**Table of outward shift of the neighbours and maximum gap near the Fermi level, point defects in crystals that contain sulfur**

Below, 15 point defects in crystals that contain sulfur with their outward shift of the neighbours and maximum gap near the Fermi level, each value calculated at the r2SCAN+D3(BJ) level in VASP 6.6.1.

| crystal | crystal structure | defect | mean outward shift of neighbours (Å) | max. gap near the Fermi level (eV) |
|---|---|---|---|---|
| Mo2Se3S | P-6m2 | Se vacancy (site 2 of 3), cell of 35 atoms | 0.0 | 0.269 |
| GeSnS4 | P3m1 | Sn vacancy, cell of 23 atoms | -0.2 | 0.279 |
| MoSeS | P-6m2 | Se vacancy, cell of 23 atoms | 0.0 | 0.386 |
| BiSb5Te5S4 | Cm | Sb vacancy (site 3 of 5), cell of 29 atoms | 0.0 | 0.389 |
| WMo3S8 | Pmm2 | S vacancy (site 1 of 4), cell of 23 atoms | 0.0 | 0.455 |
| W2SeS3 | P3m1 | Se vacancy, cell of 23 atoms | -0.1 | 0.577 |
| HfPtS4 | C2/m | Hf vacancy, cell of 35 atoms | -0.4 | 0.616 |
| In4Se3S | P3m1 | Se vacancy (site 1 of 3), cell of 31 atoms | -0.3 | 0.639 |
| W2Se3S | C2/m | S vacancy, cell of 23 atoms | -0.1 | 0.643 |
| Sb6Te6Se2S | Cm | S-on-Se antisite, cell of 30 atoms | 0.0 | 0.736 |
| HfSnS4 | P3m1 | Sn vacancy, cell of 23 atoms | -0.3 | 1.028 |
| Ga4Se3S | P3m1 | S-on-Se antisite (site 4 of 6), cell of 48 atoms | 0.0 | 1.444 |
| PtSn3S8 | C2/m | S vacancy (site 3 of 4), cell of 23 atoms | -0.1 | 1.544 |
| BiSBr | Pnma | Br-on-S antisite, cell of 24 atoms | 0.2 | 2.185 |
| Hg2SO4 | P2/c | O vacancy (site 1 of 2), cell of 27 atoms | -0.3 | 2.497 |

There is no discernible trend of maximum gap near the Fermi level with outward shift of the neighbours among these entries. Splitting the table, the 3 crystals that contain molybdenum average 0.370 eV in maximum gap near the Fermi level, against 1.048 eV for all others.